### Work function and surface energy in a set of films with (10-11) faces

The table below lists the work function and surface energy of 14 films with (10-11) faces, all calculated with PBEsol in Quantum ESPRESSO.

| crystal | crystal structure | film | work function (eV) | surface energy (J/m²) |
|---|---|---|---|---|
| BaTl2(10-11) | P6_3/mmc | 8.0 Å | 3.191 | 0.66 |
| Al4Ag(10-11) | R-3m | 5.0 Å | 4.434 | 1.00 |
| Cu3Pt2(10-11) | R-3m | 6.9 Å | 5.167 | 2.13 |
| Al4Cd(10-11) | R-3m | 7.5 Å | 4.164 | 0.85 |
| Ta2NbC3(10-11) | P-62m | 7.5 Å | 4.865 | 2.43 |
| AlAu4(10-11) | R-3m | 10.3 Å | 4.875 | 1.03 |
| GeP3(10-11) | R-3m | 10.3 Å | 4.487 | 0.56 |
| AlCu4(10-11) | R-3m | 6.8 Å | 4.354 | 1.47 |
| Sn4As3(10-11) | R-3m | 3.5 Å | 4.419 | 0.65 |
| AgAu4(10-11) | R-3m | 9.9 Å | 5.056 | 1.20 |
| GeSb2Te2Se2(10-11) | R-3m | 3.5 Å | 4.792 | 0.43 |
| Ba2N(10-11) | R-3m | 13.4 Å | 2.091 | 0.29 |
| Rh(10-11) | hcp | 6.2 Å | 5.194 | 2.53 |
| Ni3S2(10-11) | R32 | 12.0 Å | 4.686 | 0.90 |

Of the crystals in the table, Rh(10-11) has the largest work function, at 5.194 eV, and Ba2N(10-11) has the smallest work function, at 2.091 eV. Crystals with a larger work function mostly have a higher surface energy as well. The tendency does not hold everywhere. Compare GeSb2Te2Se2(10-11) and AlCu4(10-11): the work function is 4.792 eV for GeSb2Te2Se2(10-11) and 4.354 eV for AlCu4(10-11), while the surface energy is 0.43 J/m² for GeSb2Te2Se2(10-11) and 1.47 J/m² for AlCu4(10-11), so the surface energy of GeSb2Te2Se2(10-11) is lower. A similar exception appears for GeP3(10-11) and Al4Cd(10-11). Here the work function of GeP3(10-11) is larger, 4.487 eV against 4.164 eV for Al4Cd(10-11), but the surface energy of GeP3(10-11) is lower: 0.56 J/m² compared with 0.85 J/m². A similar work function does not mean a similar surface energy: Ta2NbC3(10-11) has 4.865 eV and AlAu4(10-11) has 4.875 eV, but their surface energies are 2.43 J/m² and 1.03 J/m².